## Effective hole mass and mean nearest-neighbour distance computed for crystals that contain sodium

For 9 crystals that contain sodium we calculated the effective hole mass and mean nearest-neighbour distance with LDA, using SIESTA, and the results are collected in the table below.

```
crystal             hole mass (mₑ)  mean nearest-neighbour distance (Å)
NaN3 (R-3m)                   1.97                                 1.51
NaLi7Se4 (P-43m)              0.61                                 2.57
Na2TaNbO6 (P4/m)              1.61                                 2.06
NaTaO2 (P6_3/mmc)             0.61                                 2.16
CsNa2P (Heusler)              0.27                                 3.21
NaSbN2 (R-3m)                 1.66                                 2.25
NaLi5Br2Cl4 (C2/m)            1.04                                 2.49
NaCuO (I4/mmm)                3.04                                 1.97
BaNaP (P-62m)                 0.27                                 3.06
```

There is a general tendency for the mean nearest-neighbour distance to be smaller where the effective hole mass is larger. NaLi5Br2Cl4 and NaTaO2 run against this tendency. Although the effective hole mass of NaLi5Br2Cl4 is larger, 1.04 mₑ as against 0.61 mₑ, its mean nearest-neighbour distance (2.49 Å) is larger than that of NaTaO2 (2.16 Å). The mean effective hole mass is 1.75 mₑ among the 3 crystals that contain oxygen and 0.97 mₑ among those that do not.